The values in the table are computed ones: the minimum optical phonon frequency, maximum zone-centre phonon frequency without LO shift and volume per atom of 6 crystals of space group Amm2 that contain arsenic, from SevenNet-0 runs in SevenNet. The mean atomic mass is included for reference and is simply worked out from the formula of each crystal.

| crystal | mean atomic mass (u) | min. optical phonon at Γ (cm⁻¹) | max. phonon at Γ, no LO shift (cm⁻¹) | volume per atom (Å³) |
|---|---|---|---|---|
| Ga3InSbAs3 | 83.81 | 49 | 210.5 | 26.7 |
| Ga3InAs4 | 77.96 | 52 | 218.0 | 25.2 |
| Au2PbAsP | 141.41 | -40 | 367.5 | 24.0 |
| Al4As3P | 45.46 | 88 | 372.1 | 22.8 |
| Al2GaBAs3N | 46.66 | 84 | 607.0 | 17.6 |
| ScBAs2 | 51.40 | -270 | 773.9 | 18.2 |

The largest volume per atom belongs to Ga3InSbAs3 (26.7 Å³), the smallest volume per atom to Al2GaBAs3N (17.6 Å³). Most crystals with a higher maximum zone-centre phonon frequency without LO shift show a smaller volume per atom, but this holds as a tendency rather than a rule. An example that breaks the trend is ScBAs2, which has a higher maximum zone-centre phonon frequency without LO shift than Al2GaBAs3N (773.9 cm⁻¹ and 607.0 cm⁻¹) but a volume per atom that is larger (18.2 Å³ and 17.6 Å³). The table lists negative numbers for imaginary phonon frequencies, following the usual convention. A structure with such a frequency is not stable in this form. These results do not establish that all of the crystals can be made. Some of them have so far existed only on paper.